# Results for crystals of space group Pbcn: volume per atom, density and band gap

The table lists volume per atom, density and band gap for 10 crystals of space group Pbcn, calculated with PBEsol in VASP. The mean atomic mass in the table comes from the formula of each crystal rather than from the calculations.

<table>
<tr><th>crystal</th><th>volume per atom (Å³)</th><th>density (g/cm³)</th><th>band gap (eV)</th><th>mean atomic mass (u)</th></tr>
<tr><td>CaCl2</td><td>27.04</td><td>2.3</td><td>5.536</td><td>36.99</td></tr>
<tr><td>ZrS2</td><td>21.84</td><td>3.9</td><td>0.527</td><td>51.78</td></tr>
<tr><td>Sc2O3</td><td>11.20</td><td>4.1</td><td>3.575</td><td>27.58</td></tr>
<tr><td>TiO2</td><td>10.17</td><td>4.3</td><td>2.629</td><td>26.62</td></tr>
<tr><td>MgNb2O6</td><td>11.27</td><td>5.0</td><td>3.649</td><td>34.01</td></tr>
<tr><td>CrO2</td><td>9.15</td><td>5.1</td><td>0.000</td><td>28.00</td></tr>
<tr><td>Y2O3</td><td>13.83</td><td>5.4</td><td>4.282</td><td>45.16</td></tr>
<tr><td>La2O3</td><td>16.78</td><td>6.4</td><td>3.903</td><td>65.16</td></tr>
<tr><td>Fe2N</td><td>9.00</td><td>7.7</td><td>0.000</td><td>41.90</td></tr>
<tr><td>HfO2</td><td>12.02</td><td>9.7</td><td>4.674</td><td>70.16</td></tr>
</table>

There is a general tendency for a larger band gap to go with a larger volume per atom. A departure from this pattern is seen for MgNb2O6 and ZrS2. Their band gaps are 3.649 eV and 0.527 eV, so MgNb2O6 has the larger band gap, but the volumes per atom are 11.27 Å³ and 21.84 Å³, so the volume per atom of MgNb2O6 is smaller. The series Sc2O3 3.575 eV, Y2O3 4.282 eV, La2O3 3.903 eV differs in a single element, taken from successive rows of one group, and its band gap goes up at some steps and down at others.